# Comparison of change in volume per atom and distance to the site's neighbours across point defects in crystals that contain bromine

The table below lists the change in volume per atom and distance to the site's neighbours of 13 point defects in crystals that contain bromine, as calculated with PET-OMat-S+D3(BJ) in UPET 0.3.1.

```
crystal     crystal structure                                                               defect  change in volume (%)  mean distance to neighbours (Å)
NiIBr                     R3m                                            S-doped, cell of 24 atoms                  −2.1                            2.289
Mg2IBr3                  P3m1                                                              11.1% S                  −0.5                            2.398
CdHgBr4                 P-4m2  S-doped, +0.75% biaxial strain in the (001) plane, cell of 24 atoms                  −2.7                            2.426
InBrO                    Pmmn                                                              12.5% S                  −1.6                            2.501
PdBr2                    C2/c                                                             4.17% Te                  −0.2                            2.516
Cs2SnBr6                Fm-3m                                                             4.17% Se                  −0.1                            2.602
Ag3Br2Cl                P-3m1                                           Zn-doped, cell of 24 atoms                  −1.2                            2.616
Al2Se2BrCl               Pmm2                    6.25% Sb, −1.2% biaxial strain in the (001) plane                   0.9                            2.707
ZrHfBr8                    P2                                           Te-doped, cell of 40 atoms                   0.2                            2.728
Rb2SnBr6                Fm-3m                                           Pb-doped, cell of 36 atoms                   0.7                            2.731
BiBr3                   P-31m                                                             5.56% Te                   0.4                            3.037
SbSeBr                   Pnma                                            I-doped, cell of 24 atoms                   1.2                            3.138
La2Br3Cl3                  Pm                                                             16.7% Se                   1.9                            3.343
```

A tendency can be seen in the table: where the change in volume per atom is larger, the distance to the site's neighbours is usually larger too. If Mg2IBr3 with 11.1% S is compared with InBrO with 12.5% S, the tendency is seen to be reversed. The change in volume per atom of Mg2IBr3 with 11.1% S (−0.5 %) is larger than that of InBrO with 12.5% S (−1.6 %), whereas its distance to the site's neighbours (2.398 Å) is smaller than that of InBrO with 12.5% S (2.501 Å).

Likewise, the tendency is not followed by PdBr2 with 4.17% Te and Zn-doped Ag3Br2Cl. For PdBr2 with 4.17% Te, a change in volume per atom of −0.2 % is found, against −1.2 % for Zn-doped Ag3Br2Cl, while the distance to the site's neighbours of PdBr2 with 4.17% Te (2.516 Å) is smaller than that of Zn-doped Ag3Br2Cl (2.616 Å). The distance to the site's neighbours ranges from 2.289 Å for S-doped NiIBr to 3.343 Å for La2Br3Cl3 with 16.7% Se.